The table below lists 18 point defects in crystals that contain carbon with their density of states near the Fermi level and defect formation energy. All of these values come from r2SCAN calculations run in VASP.

```
crystal      crystal structure                                               defect  DOS within 0.4 eV of the Fermi level (states/eV per atom)  defect formation energy (eV)
MoSiC2                    P3m1           Mo vacancy (site 1 of 2), cell of 31 atoms                                                      0.405                         3.312
Hf4TiC2N3                  R3m    Ti-on-Hf antisite (site 3 of 4), cell of 30 atoms                                                      0.234                         0.362
Si3Ge2Sn3C4                 Cm           Sn vacancy (next to 4 C), cell of 35 atoms                                                      0.255                         2.489
Zr6CN5                   P-3m1            N vacancy (site 2 of 3), cell of 35 atoms                                                      0.308                         3.681
Hf2TiCN2                 P-3m1                         Hf vacancy, cell of 23 atoms                                                      0.260                         5.285
ThAl4C4                   I4/m                  Th-on-Al antisite, cell of 27 atoms                                                      0.103                         2.553
HfTaC2                    R-3m                  Ta-on-Hf antisite, cell of 28 atoms                                                      0.261                         1.080
HfNbCN                     R3m                  Hf-on-Nb antisite, cell of 28 atoms                                                      0.276                        -1.414
TiTa2NbC4                  R3m           Ta vacancy (site 2 of 2), cell of 31 atoms                                                      0.253                         4.199
HfC                  rock salt                     B interstitial, cell of 33 atoms                                                      0.166                         2.933
Si5Ge3C2                    Cm           Ge vacancy (site 2 of 3), cell of 29 atoms                                                      0.138                         2.162
TiTa3Nb2C3                  Cm  C vacancy (next to 1 Nb and 5 Ta), cell of 26 atoms                                                      0.469                         3.067
Hf2Ti4C3N3                  C2            C vacancy (site 2 of 3), cell of 35 atoms                                                      0.292                         1.286
MoC                    WC type                          C vacancy, cell of 35 atoms                                                      0.242                         1.760
Si2GeC                    P3m1    Si-on-Ge antisite (site 2 of 2), cell of 32 atoms                                                      0.119                        -0.270
HfTa2NbC4                 C2/m                         Ta vacancy, cell of 31 atoms                                                      0.233                         4.781
TiTa2C3                   Immm                     H interstitial, cell of 31 atoms                                                      0.275                         1.956
Ti3VSi2C2                 P3m1           C vacancy (next to 6 Ti), cell of 31 atoms                                                      0.529                         2.948
```

The defect formation energy spans from -1.414 eV for the Hf-on-Nb antisite in HfNbCN up to 5.285 eV for the Hf vacancy in Hf2TiCN2. Knowing the defect formation energy of a crystal here doesn't let you guess its density of states near the Fermi level. There is no clear pattern between them. The B interstitial in HfC (2.933 eV) and the C vacancy in Ti3VSi2C2 (2.948 eV) are close in defect formation energy. In density of states near the Fermi level they are clearly apart, at 0.166 states/eV per atom and 0.529 states/eV per atom. The energies refer to neutral defects, where atoms are exchanged with the pure elements.